The table below lists the band gaps of 14 crystals that contain lithium, which I calculated with r2SCAN+rVV10 in VASP 6.6.1. The crystal structures had been relaxed beforehand with a different method, PBE. I have included the mean atomic mass, but it was not calculated in the same sense as the other columns. It comes from the formula alone.

```
crystal     structure  mean atomic mass (u)  band gap (eV)
CsRbLi4I6        C2/m                  84.0           4.16
Ca4Li2PbBi       R-3m                  73.8           0.00
CaLi4CdSn2       R-3m                  52.2           0.00
Li6Hf2S7         C2/c                  41.5           2.22
LiMg2Ag       Heusler                  40.9           0.00
CaLi4CdGe2       R-3m                  40.7           0.00
NaLiTaNbO6         C2                  40.0           4.24
Li2TaNbO6      P4/mmm                  38.4           1.93
Li2TaNbO6        P4/m                  38.4           2.43
Li4BrCl3         R-3m                  26.8           5.80
LiMnO2            R3m                  23.5           0.00
LiScF4           R-3m                  21.3           6.59
Li4MnCuO4        P2/m                  21.0           0.00
Li16Nb2N8O        R-3                  15.7           3.89
```

The mean atomic mass hardly separates CaLi4CdGe2 from NaLiTaNbO6, at 40.7 u and 40.0 u, while the band gap does, at 0.00 eV and 4.24 eV. A plot of band gap against mean atomic mass for these crystals would show no clear trend. The mean band gap is 0.00 eV for the 3 crystals that contain calcium and 2.84 eV for all others.